Table of mean nearest-neighbour distance, band gap and density for crystals that contain magnesium

Calculated mean nearest-neighbour distance, band gap and density of 9 crystals that contain magnesium. Method HSE06, program unnamed.

| crystal | mean nearest-neighbour distance (Å) | band gap (eV) | density (g/cm³) |
|---|---|---|---|
| Mg3N2 (P6_3/mmc) | 2.06 | 2.53 | 2.7 |
| MgVO3 (Cmcm) | 1.82 | 4.06 | 3.0 |
| Mg2SbN3 (Cmc2_1) | 2.00 | 2.76 | 4.4 |
| MgZn7Si4 (P-43m) | 2.57 | 0.00 | 4.7 |
| Mg2TiGeSe6 (R3) | 2.55 | 0.43 | 4.8 |
| MgAg2GeTe4 (I-42m) | 2.68 | 0.82 | 5.3 |
| MgCd5Te6 (Pm) | 2.83 | 1.77 | 5.3 |
| MgScAg2 (Heusler) | 2.92 | 0.00 | 6.2 |
| Lu3MgO (Pm-3m) | 2.56 | 0.00 | 8.9 |

Crystals with a larger band gap mostly have a lower density. For MgAg2GeTe4 the band gap is larger than for MgZn7Si4 (0.82 eV, 0.00 eV), but the density is higher (5.3 g/cm³, 4.7 g/cm³).